This memo covers 7 crystals that contain titanium. Their shear modulus, bulk modulus and density of states at the Fermi level come from LDA calculations run in VASP and are given in the table that follows.

| crystal | shear modulus (GPa) | bulk modulus (GPa) | DOS at the Fermi level (states/eV per atom) |
|---|---|---|---|
| TiTaGe2 (Amm2) | 47.4 | 166.87 | 0.456 |
| TiInN2 (P4/mmm) | 112.5 | 233.18 | 0.421 |
| ScTiN2 (P4/mmm) | 199.8 | 269.95 | 0.278 |
| TiB2 (P6/mmm) | 277.9 | 280.30 | 0.131 |
| TiC (rock salt) | 195.8 | 280.51 | 0.151 |
| ZrTiN2 (P4/mmm) | 178.3 | 291.54 | 0.402 |
| HfTiN2 (P4/mmm) | 191.7 | 308.32 | 0.385 |

The density of states at the Fermi level spans a range from 0.131 states/eV per atom for TiB2 up to 0.456 states/eV per atom for TiTaGe2. The table shows an inverse tendency between density of states at the Fermi level and shear modulus. A higher density of states at the Fermi level mostly comes with a lower shear modulus.

ScTiN2 and TiC go against this tendency. The density of states at the Fermi level of ScTiN2 (0.278 states/eV per atom) is higher than that of TiC (0.151 states/eV per atom), yet its shear modulus (199.8 GPa) is higher than the shear modulus of TiC (195.8 GPa). Group the rows into the 4 crystals that contain nitrogen and the rest. The first group has a mean density of states at the Fermi level of 0.371 states/eV per atom, the second a mean of 0.246 states/eV per atom.